**Films with (100) faces that contain molybdenum, density of states near the Fermi level and work function from calculation**

Listed are 13 films with (100) faces that contain molybdenum with their density of states near the Fermi level and work function, as calculated with PBE in SIESTA 5.4.2. Before these calculations, the structures were relaxed with PBEsol.

| crystal | crystal structure | film | DOS within 0.2 eV of the Fermi level (states/eV per atom) | work function (eV) |
|---|---|---|---|---|
| NiPtMo(100) | Imm2 | 6.7 Å | 1.1 | 4.43 |
| MoO2(100) | rutile | 4.6 Å | 0.7 | 4.21 |
| MoP2(100) | C2/m | 7.4 Å | 0.4 | 4.60 |
| TiMo5(100) | P2/m | 8.2 Å | 0.9 | 3.32 |
| MoSiGe(100) | Pnma | 12.4 Å | 0.4 | 4.76 |
| WMo(100) | Cmmm | 11.0 Å | 0.9 | 3.40 |
| WMo3N2(100) | Imm2 | 4.2 Å | 0.9 | 3.48 |
| TaMoSi2Ge2(100) | C2/m | 8.1 Å | 0.6 | 4.10 |
| MoGe2(100) | Pnma | 12.6 Å | 0.5 | 4.60 |
| NbWMo(100) | Fmm2 | 7.9 Å | 1.0 | 3.52 |
| TaWMo(100) | I4mm | 6.4 Å | 0.8 | 3.64 |
| RuMoGe2(100) | P2_1 | 14.7 Å | 0.7 | 4.37 |
| WMoSi4(100) | C2/m | 4.0 Å | 0.8 | 4.57 |

- The work function broadly runs against the density of states near the Fermi level: crystals whose density of states near the Fermi level is higher mostly have a smaller work function.
- Although the density of states near the Fermi level of NiPtMo(100) is higher than that of TaWMo(100) (1.1 states/eV per atom against 0.8 states/eV per atom), its work function is larger (4.43 eV against 3.64 eV).
- A second deviation occurs between WMoSi4(100) and TaMoSi2Ge2(100), where the higher density of states near the Fermi level belongs to WMoSi4(100) (0.8 states/eV per atom against 0.6 states/eV per atom) but the work function of WMoSi4(100), 4.57 eV, is larger than that of TaMoSi2Ge2(100), 4.10 eV.
- Crystals that contain germanium, 4 in number, average a density of states near the Fermi level of 0.6 states/eV per atom, the others 0.8 states/eV per atom.